# A table of minimum optical phonon frequency, Poisson's ratio and shear modulus for crystals that contain strontium

For this exercise we took 9 crystals that contain strontium and calculated their minimum optical phonon frequency, Poisson's ratio and shear modulus with SevenNet-l3i5, using SevenNet. The results are in the table.

```
crystal                     min. optical phonon at Γ (cm⁻¹)  Poisson's ratio  shear modulus (GPa)
BaSrZr2O6 (Pmm2)                                      52.04             0.28                 73.6
Sr2LaTaO6 (R-3)                                       67.60             0.32                 46.4
SrCaNb2O6 (Imm2)                                      47.75             0.36                 52.6
SrRuSe3 (cubic perovskite)                          -126.36             0.46                  4.5
Sr2BiSbO6 (C2/m)                                      74.03             0.35                 41.8
Sr2TiPbO6 (P4mm)                                      54.96             0.28                 29.4
BaSrTiNbO6 (F-43m)                                    77.88             0.28                 80.2
SrCa2Sb2 (P-3m1)                                      62.88             0.35                 11.4
Sr2TaFeO6 (P4/mmm)                                    70.94             0.26                 87.4
```

Of all the crystals, SrRuSe3 had the highest Poisson's ratio (0.46), while Sr2TaFeO6 had the lowest (0.26). Next we compared the Poisson's ratio with the shear modulus. Crystals with a higher Poisson's ratio mostly had a lower shear modulus, though not in every case. Not all crystals followed this. Compared with Sr2TiPbO6, SrCaNb2O6 had a higher Poisson's ratio, 0.36 against 0.28, and still a higher shear modulus, 52.6 GPa against 29.4 GPa.

We listed imaginary frequencies as negative numbers in this table. Wherever one appeared, the structure was not stable in the form we had computed.